Films that contain silicon: mean nearest-neighbour distance and surface energy

For 10 films that contain silicon, mean nearest-neighbour distance and surface energy were calculated with PET-MAD-S 1.6 using UPET. The results are given below.

```
crystal          crystal structure    film  mean nearest-neighbour distance (Å)  surface energy (J/m²)
MoSiC2(11-20)                 P3m1   6.2 Å                                1.874                  1.923
NiSi2(111)                fluorite   6.2 Å                                2.313                  1.310
TiIrSi(010)                   Pnma   7.7 Å                                2.409                  2.776
HfSi(100)                     Pnma  10.4 Å                                2.540                  2.744
TaSi2(0001)                 P6_422   8.7 Å                                2.556                  2.253
LaTiSi2(100)                Pmn2_1   5.6 Å                                2.589                  1.144
HfTiSi2Ge2(100)                 C2   6.6 Å                                2.592                  1.625
SrSi2(11-20)                  R-3m   9.7 Å                                2.623                  0.993
HfSiTe4(110)                Cmc2_1  11.4 Å                                2.679                  0.644
NaAlSi(100)                 P4/nmm  12.3 Å                                2.705                  0.698
```

The surface energy ranges from 0.644 J/m² for HfSiTe4(110) to 2.776 J/m² for TiIrSi(010). A larger mean nearest-neighbour distance mostly goes with a lower surface energy in this table. Compared with NiSi2(111), TaSi2(0001) has a larger mean nearest-neighbour distance (2.556 Å against 2.313 Å) but a higher surface energy (2.253 J/m² against 1.310 J/m²), contrary to the tendency. TaSi2(0001) and LaTiSi2(100) have nearly the same mean nearest-neighbour distance (2.556 Å and 2.589 Å) but clearly different surface energies (2.253 J/m² and 1.144 J/m²).